Listed here are 10 point defects in crystals that contain silicon with their maximum shift of a host atom and outward shift of the neighbours, all calculated at the SevenNet-0 level using SevenNet 0.13.0.

<table>
<tr><th>crystal</th><th>crystal structure</th><th>defect</th><th>max. shift of a host atom (Å)</th><th>mean outward shift of neighbours (Å)</th></tr>
<tr><td>Mg8SiGe3</td><td>Pm-3m</td><td>Si-on-Ge antisite, cell of 24 atoms</td><td>0.02</td><td>-0.019</td></tr>
<tr><td>SiGe</td><td>Pmma</td><td>Si-on-Ge antisite, −1.2% biaxial strain in the (100) plane, cell of 32 atoms</td><td>0.04</td><td>-0.039</td></tr>
<tr><td>Si5Ge2</td><td>R-3m</td><td>Ge-on-Si antisite (site 2 of 5), cell of 42 atoms</td><td>0.05</td><td>0.045</td></tr>
<tr><td>SiGe4SnN8</td><td>C2/m</td><td>Si-on-Ge antisite (6-fold site), cell of 28 atoms</td><td>0.08</td><td>-0.065</td></tr>
<tr><td>SiGeO4</td><td>Cmmm</td><td>Ge-on-Si antisite, cell of 48 atoms</td><td>0.08</td><td>0.075</td></tr>
<tr><td>NaAlSi</td><td>P4/nmm</td><td>Na vacancy, cell of 23 atoms</td><td>0.14</td><td>-0.047</td></tr>
<tr><td>ZrTi3Si4</td><td>Pm</td><td>Zr vacancy, cell of 31 atoms</td><td>0.15</td><td>-0.093</td></tr>
<tr><td>ZnSiN2</td><td>R3m</td><td>Zn-on-Si antisite, −1.2% biaxial strain in the (0001) plane, cell of 28 atoms</td><td>0.23</td><td>0.219</td></tr>
<tr><td>NiPtSi2</td><td>Pmn2_1</td><td>Ni vacancy, cell of 31 atoms</td><td>0.38</td><td>0.032</td></tr>
<tr><td>Si2GeC</td><td>R3m</td><td>C-on-Ge antisite, cell of 28 atoms</td><td>0.62</td><td>-0.395</td></tr>
</table>

Of these crystals, the C-on-Ge antisite in Si2GeC has the largest maximum shift of a host atom, at 0.62 Å, whilst the Si-on-Ge antisite in Mg8SiGe3 has the smallest maximum shift of a host atom, at 0.02 Å. Across these crystals, the outward shift of the neighbours shows no clear trend with the maximum shift of a host atom.